I ran mTASK calculations in VASP 6.6.1 for 8 crystals of four elements and collected their effective hole masses in the table below. All structures used here had already been relaxed with PBEsol. Mean atomic mass is fixed by the formula, so it is not a result of these calculations.

```
crystal      structure  hole mass (mₑ)  mean atomic mass (u)
Ga2AgAuS4       P222_1             0.6                    72
Mg2Zn3CdS6        P31m             0.7                    46
Ga2AgAuS4          I-4             0.5                    72
AlGaHgSe2         C2/m             0.5                    91
AlGa3Hg2Se4         Cm             0.5                    95
TaPb2BiO6         I4/m             0.4                    90
MgGaInTe4          I-4             0.3                   103
ZnAg2SiS4          I-4             1.0                    55
```

- The effective hole mass ranges from 0.3 mₑ for MgGaInTe4 to 1.0 mₑ for ZnAg2SiS4.
- I see a tendency for the mean atomic mass to run against the effective hole mass: where the effective hole mass is larger, the mean atomic mass is mostly lower.
- I find that AlGa3Hg2Se4 and TaPb2BiO6 break the tendency. AlGa3Hg2Se4 has the larger effective hole mass (0.5 mₑ to 0.4 mₑ), while its mean atomic mass, 95 u, is higher than that of TaPb2BiO6, 90 u.
- Taking only the 4 crystals that contain sulfur, I get a mean effective hole mass of 0.7 mₑ, compared with 0.4 mₑ for all other entries.

I cannot judge from these calculations whether each of these crystals can be made. Some exist only as calculated structures on paper.